Table 1 lists the Young's modulus, bulk modulus, Debye temperature and longitudinal speed of sound of 13 crystals of space group Pm that contain platinum, calculated at the MACE-MPA-0 level with MACE.

| crystal | Young's modulus (GPa) | bulk modulus (GPa) | elastic Debye temperature (K) | longitudinal speed of sound (km/s) |
|---|---|---|---|---|
| Cd3Ni2Pt2Sn3 | 76.7 | 85.31 | 207 | 3.47 |
| PtIrSi | 121.1 | 228.12 | 227 | 4.23 |
| Fe3Pt5 | 192.6 | 215.68 | 287 | 4.37 |
| NiPtSi | 138.9 | 183.91 | 294 | 4.60 |
| Ni2PdPtSi2Ge2 | 151.0 | 140.41 | 346 | 4.91 |
| NbPt4MoSi6 | 221.1 | 184.40 | 384 | 5.33 |
| CoPtIr2Si4 | 232.8 | 198.60 | 391 | 5.35 |
| Fe2Ni4PdPt | 236.2 | 198.22 | 416 | 5.45 |
| CoPd6PtSi8 | 169.9 | 157.28 | 387 | 5.49 |
| NiPtRu2Si3Ge | 204.8 | 169.60 | 407 | 5.52 |
| ZrTi2PtSi4 | 141.1 | 146.19 | 378 | 5.70 |
| CoPtRu6Si8 | 269.8 | 195.38 | 498 | 6.41 |
| Ti4Ni3PtSi4 | 226.7 | 167.57 | 501 | 6.49 |

Of all entries, CoPtRu6Si8 has the highest Young's modulus (269.8 GPa) and Cd3Ni2Pt2Sn3 the lowest (76.7 GPa). Across the table, Debye temperature and Young's modulus broadly rise together. For ZrTi2PtSi4 and Fe3Pt5, the trend does not hold: the Debye temperature is 378 K for ZrTi2PtSi4 and 287 K for Fe3Pt5, whereas the Young's modulus is 141.1 GPa and 192.6 GPa, respectively, so the Young's modulus of ZrTi2PtSi4 is lower. For the 3 entries that contain cobalt, the mean Young's modulus is 224.2 GPa, against 171.0 GPa for the others.

Calculations of this kind do not show whether all of these crystals can be made, and some of them exist only on paper.